### Computed Debye temperature and maximum zone-centre phonon frequency without LO shift for crystals of space group C2/m

We calculated the Debye temperature and maximum zone-centre phonon frequency without LO shift of 18 crystals of space group C2/m with MACE-MPA-0, using MACE 0.3.16, and list them in the following table.

| crystal | elastic Debye temperature (K) | max. phonon at Γ, no LO shift (cm⁻¹) |
|---|---|---|
| ScAl6GaN8 | 923 | 767 |
| Al4SiO8 | 863 | 897 |
| YAl6GaN8 | 835 | 805 |
| Hf2TaNbC4 | 612 | 696 |
| ZrAl5C6 | 547 | 648 |
| Mg2TiGeO6 | 542 | 676 |
| CoNi3 | 515 | 276 |
| TaNb3O8 | 478 | 615 |
| HfCoNiSi2 | 439 | 478 |
| Sr2LaTaN4 | 432 | 563 |
| Fe4NiPd2Pt | 370 | 247 |
| Y4PIO4 | 333 | 531 |
| Pd2W3Si4 | 299 | 319 |
| Fe3Pd | 290 | 208 |
| Ge4TeSeS2 | 286 | 184 |
| ZnSnO2 | 267 | 547 |
| TaNbSe5 | 194 | 239 |
| Na6CdSn2 | 159 | 172 |

Of all entries, ScAl6GaN8 has the highest Debye temperature, at 923 K, and Na6CdSn2 the lowest Debye temperature, at 159 K. Crystals with a higher Debye temperature tend to have a higher maximum zone-centre phonon frequency without LO shift as well. Fe4NiPd2Pt runs against this trend: its Debye temperature is higher than that of ZnSnO2 (370 K against 267 K), yet its maximum zone-centre phonon frequency without LO shift is lower (247 cm⁻¹ against 547 cm⁻¹). A mean Debye temperature of 792 K holds for the 4 crystals that contain aluminium, compared with 373 K for the remaining ones.